Table of maximum zone-centre phonon frequency without LO shift, mean nearest-neighbour distance, bulk modulus and Young's modulus for crystals that contain zinc

The maximum zone-centre phonon frequency without LO shift, mean nearest-neighbour distance, bulk modulus and Young's modulus of 9 crystals that contain zinc are tabulated below. I obtained them from calculations with SevenNet-0, carried out in SevenNet 0.13.0.

| crystal | structure | max. phonon at Γ, no LO shift (cm⁻¹) | mean nearest-neighbour distance (Å) | bulk modulus (GPa) | Young's modulus (GPa) |
|---|---|---|---|---|---|
| Zn2Al3 | C2/m | 223 | 2.794 | 60 | 24.6 |
| MgZnCd2Se4 | R3m | 271 | 2.581 | 47 | 44.4 |
| MgZn2Se3 | Pmm2 | 272 | 2.506 | 53 | 54.0 |
| ZnCrAlFe | P4mm | 276 | 2.518 | 114 | 99.7 |
| MnZn4S5 | P6_3mc | 299 | 2.364 | 65 | 66.0 |
| MgZn4Hg3S8 | Pm | 328 | 2.416 | 56 | 54.2 |
| MgZnCd2O4 | Pm | 516 | 2.050 | 103 | 77.8 |
| MgZn2CdO4 | R3m | 564 | 2.019 | 113 | 85.0 |
| ZrZnO3 | R-3 | 625 | 2.065 | 152 | 81.3 |

Crystals with a larger mean nearest-neighbour distance tend to have a lower maximum zone-centre phonon frequency without LO shift, though not in every case. I find that ZnCrAlFe and MgZn2Se3 break the tendency. ZnCrAlFe has the larger mean nearest-neighbour distance (2.518 Å to 2.506 Å), while its maximum zone-centre phonon frequency without LO shift, 276 cm⁻¹, is higher than that of MgZn2Se3, 272 cm⁻¹. Of all entries, Zn2Al3 shows the largest mean nearest-neighbour distance (2.794 Å), while MgZn2CdO4 shows the smallest mean nearest-neighbour distance (2.019 Å).